### Crystals that contain silicon, with calculated volume per atom, maximum zone-centre phonon frequency without LO shift, minimum direct gap and minimum optical phonon frequency

This table lists the volume per atom, maximum zone-centre phonon frequency without LO shift, minimum direct gap and minimum optical phonon frequency of 16 crystals that contain silicon. All values were calculated with PBEsol in VASP 6.6.1.

```
crystal                volume per atom (Å³)  max. phonon at Γ, no LO shift (cm⁻¹)  minimum direct gap (eV)  min. optical phonon at Γ (cm⁻¹)
Cd2SiSnP4 (I-4)                      22.953                                453.24                     1.16                             59.1
BeAl2SiAs4 (I-42m)                   20.884                                506.16                     1.05                            101.5
Si3Ge (Imm2)                         20.628                                488.30                     0.52                             76.5
HfSi3O8 (Fmm2)                       20.437                               1178.54                     4.96                            -56.7
ZnCu2SiSe2S2 (C2)                    19.108                                473.48                     0.82                             68.6
MgSiSeC (R3m)                        18.399                                988.63                     0.25                            109.9
ZrPdSi (half-Heusler)                18.319                                268.30                     1.19                            228.3
TiSi2O6 (C2)                         14.752                               1092.96                     4.32                             75.2
Si3PbC4 (Pmm2)                       11.918                                836.39                     1.12                            131.8
Ba2TiSiO6 (Fm-3m)                    11.569                                713.07                     2.34                            151.2
Zn2SiO4 (I-42d)                      11.373                                908.76                     2.80                            101.9
Si5SnN8 (I-4)                        10.438                                976.68                     3.42                            146.0
CaLi2SiO4 (I-42m)                    10.200                                869.42                     5.82                            189.2
HfSiO4 (I4_1md)                      10.126                                893.17                     3.26                           -100.8
MnSiO3 (R-3)                          9.407                                760.99                     2.19                            173.2
ZrSi2GeO8 (P-1)                       9.354                                843.03                     2.53                            -97.6
```

Within this set, there is no clear link between minimum optical phonon frequency and volume per atom. ZrPdSi has the highest minimum optical phonon frequency in the table, at 228.3 cm⁻¹. The lowest minimum optical phonon frequency belongs to HfSiO4, at -100.8 cm⁻¹. Negative entries in the phonon frequency table are how we record imaginary frequencies. An imaginary frequency means the structure is not stable in this form. Keep in mind that these calculations say nothing about whether each crystal can be made. Some have never been made and exist only on paper.